Density, transverse speed of sound and mean nearest-neighbour distance for crystals that contain tungsten

The data set covers 7 crystals that contain tungsten. For each crystal it gives density, transverse speed of sound and mean nearest-neighbour distance, calculated with PET-MAD-S 1.6 using UPET 0.3.1.

```
crystal	structure	density (g/cm³)	transverse speed of sound (km/s)	mean nearest-neighbour distance (Å)
W2MoSi5Ge	Cm	9.186	4.2	2.58
V3W5	Im-3m	14.845	2.5	2.69
W2S3O3	Fmmm	5.648	3.3	2.07
WMo2O9	Cmmm	4.829	4.7	1.90
WMoBiP3	Cm	9.436	3.2	2.42
TiWCN	P3m1	10.396	4.4	2.15
CuIr2W	P4/mmm	18.684	2.5	2.66
```

The mean transverse speed of sound is 4.0 km/s for the 3 crystals that contain molybdenum. For the remaining crystals it is 3.2 km/s. Crystals with a larger mean nearest-neighbour distance mostly have a lower transverse speed of sound. W2MoSi5Ge and W2S3O3 run against this tendency. The mean nearest-neighbour distance of W2MoSi5Ge is larger, at 2.58 Å against 2.07 Å. Yet its transverse speed of sound is higher, at 4.2 km/s against 3.3 km/s.